Table lists 9 point defects in crystals that contain silver with maximum atomic spin moment and maximum gap near the Fermi level, calculated with PBEsol in SIESTA. Before the runs, all structures had been relaxed with r2SCAN.

```
crystal     crystal structure                                               defect  max. spin moment of an atom (μB)  max. gap near the Fermi level (eV)
Na4AgCl5                 Immm                           Se-doped, cell of 30 atoms                              0.35                               2.286
AlAgSiO4                  I-4                           Ga-doped, cell of 35 atoms                              0.11                               2.173
Nb4Ag2O11                 R3c                            N-doped, cell of 34 atoms                              0.39                               1.737
AlAgO2                   R-3m                         Ag vacancy, cell of 27 atoms                              0.09                               1.675
AlAgS2                  I-42d                           Ti-doped, cell of 32 atoms                              0.91                               1.541
Mg2AlAgTe4              I-42m                           Ti-doped, cell of 40 atoms                              1.06                               1.141
InAgGeSe4                 I-4                         In vacancy, cell of 34 atoms                              0.39                               0.423
TaCr3Ag2S8               R-3m  S vacancy (next to 1 Ag and 3 Cr), cell of 27 atoms                              3.09                               0.281
CrAgSe2                   R3m                           Cu-doped, cell of 28 atoms                              3.02                               0.208
```

Range of maximum gap near the Fermi level: from 0.208 eV for Cu-doped CrAgSe2 to 2.286 eV for Se-doped Na4AgCl5. Where the maximum gap near the Fermi level is larger, the maximum atomic spin moment is mostly smaller. Exception: Se-doped Na4AgCl5 has the larger maximum gap near the Fermi level (2.286 eV vs 1.675 eV for the Ag vacancy in AlAgO2), but its maximum atomic spin moment is larger (0.35 μB vs 0.09 μB).